## Formation energy, volume per atom and density computed for a set of crystals of space group P4/mmm

The values of formation energy, volume per atom and density shown here for 17 crystals of space group P4/mmm were obtained from calculations with PBEsol, run in GPAW. The mean atomic mass in the table comes from the formula of each crystal rather than from the calculations.

```
crystal      formation energy (eV/atom)  volume per atom (Å³)  mean atomic mass (u)  density (g/cm³)
ScGaN2                          -1.0473                10.475                  35.7             5.66
LaYAl2O6                        -3.3238                10.400                  37.8             6.03
ZnSiP2                           0.3501                14.532                  38.9             4.44
CoNiSi2Ge2                      -0.3779                13.765                  53.2             6.42
Ti2InS4I                        -0.7777                25.941                  58.2             3.73
HfGeSO2                         -1.7065                16.545                  63.0             6.33
Co2Ag                            1.2125                16.076                  75.2             7.77
Ta2NbCo9                        -0.2535                11.613                  82.1            11.74
NiPd                             0.0410                12.654                  82.6            10.83
CoAg                             0.4713                13.722                  83.4            10.09
MgAg5P                          -0.0167                17.402                  84.9             8.11
HfTaC2                          -0.8494                11.559                  95.9            13.77
TaWN2                           -0.4856                10.251                  98.2            15.91
RbAu3IBrCl2                     -0.2643                26.901                 119.3             7.36
CdPbSe2                         -0.4490                25.284                 119.4             7.84
AuSn3                            0.0760                25.420                 138.3             9.03
LaZnPt2                         -0.6576                18.637                 148.6            13.24
```

The highest density in the table belongs to TaWN2 (15.91 g/cm³), the lowest to Ti2InS4I (3.73 g/cm³). There is a general tendency for a higher mean atomic mass to go with a higher density. The comparison of RbAu3IBrCl2 with Ta2NbCo9 runs against the tendency: the mean atomic mass of RbAu3IBrCl2 is higher (119.3 u against 82.1 u), whereas its density is lower (7.36 g/cm³ against 11.74 g/cm³). Each atom in RbAu3IBrCl2 occupies more volume than in Ta2NbCo9, 26.901 Å³ against 11.613 Å³. Since density is the mean atomic mass divided by this volume, the larger volume makes RbAu3IBrCl2 the less dense of the two despite its heavier atoms. The mean density is 13.81 g/cm³ for the 3 crystals that contain tantalum and 7.63 g/cm³ for all other entries.